### Calculated mean nearest-neighbour distance, band gap and work function of films that contain oxygen

The following 7 films that contain oxygen are shown with mean nearest-neighbour distance, band gap and work function. The calculations used LDA and were run in VASP.

| crystal | crystal structure | film | mean nearest-neighbour distance (Å) | band gap (eV) | work function (eV) |
|---|---|---|---|---|---|
| PrClO(100) | P4/nmm | 3.9 Å | 2.420 | 0.00 | 4.206 |
| MoSnO4(100) | Cmmm | 9.9 Å | 1.983 | 0.00 | 4.675 |
| MgCuO2(001) | I4_1/amd | 9.1 Å | 2.001 | 0.00 | 4.871 |
| VO2(100) | P4_2/mnm | 4.5 Å | 1.770 | 0.00 | 5.658 |
| VRuO4(010) | P2_1/c | 9.5 Å | 1.847 | 0.00 | 5.646 |
| TiO(10-10) | P-62m | 7.1 Å | 1.990 | 0.00 | 3.801 |
| LaRhO3(100) | Pnma | 11.4 Å | 2.065 | 0.00 | 4.379 |

PrClO(100) has the largest mean nearest-neighbour distance in the table, 2.420 Å. VO2(100) has the smallest mean nearest-neighbour distance, 1.770 Å. The mean nearest-neighbour distance and the work function tend to run opposite. A larger mean nearest-neighbour distance usually comes with a smaller work function. Not every pair fits. For LaRhO3(100) the mean nearest-neighbour distance is 2.065 Å, for TiO(10-10) it is 1.990 Å, so LaRhO3(100) has the larger mean nearest-neighbour distance. Its work function, 4.379 eV, is still larger than that of TiO(10-10), 3.801 eV. Compare MgCuO2(001) and TiO(10-10). Their mean nearest-neighbour distance is almost equal (2.001 Å and 1.990 Å), but their work function is not (4.871 eV and 3.801 eV).